**Young's modulus and Poisson's ratio computed for crystals that contain chlorine**

Calculations with PET-MAD-S 1.6 in UPET 0.3.1 were carried out for 10 crystals that contain chlorine, and the resulting Young's modulus and Poisson's ratio are tabulated below. Mean atomic masses are taken from the chemical formula and are not results of the calculations.

```
crystal    structure  Young's modulus (GPa)  Poisson's ratio  mean atomic mass (u)
ScV2N2Cl       P-6m2                  230.4            0.248                  35.1
NaLiBrCl         R3m                   39.0            0.265                  36.3
Ba4P2ClF        C2/m                   38.8            0.273                  83.2
NaAgICl       P4/mmm                   32.7            0.321                  73.3
Rb2ClF        P4/mmm                   30.7            0.249                  56.3
RbKSr2Cl6       Cmmm                   26.9            0.307                  51.3
TlCl            Cmcm                   18.7            0.330                 119.9
CsRbPdCl6      F-43m                   17.9            0.250                  59.7
CsKSnCl6       F-43m                   17.6            0.269                  55.9
CsPbICl2        Pmmm                   13.5            0.370                 107.6
```

The Poisson's ratio mostly increases along with the mean atomic mass. An exception is CsRbPdCl6: its mean atomic mass is higher than that of RbKSr2Cl6 (59.7 u against 51.3 u), yet its Poisson's ratio is lower (0.250 against 0.307). Among the crystals listed, the Poisson's ratio is highest for CsPbICl2 at 0.370 and lowest for ScV2N2Cl at 0.248.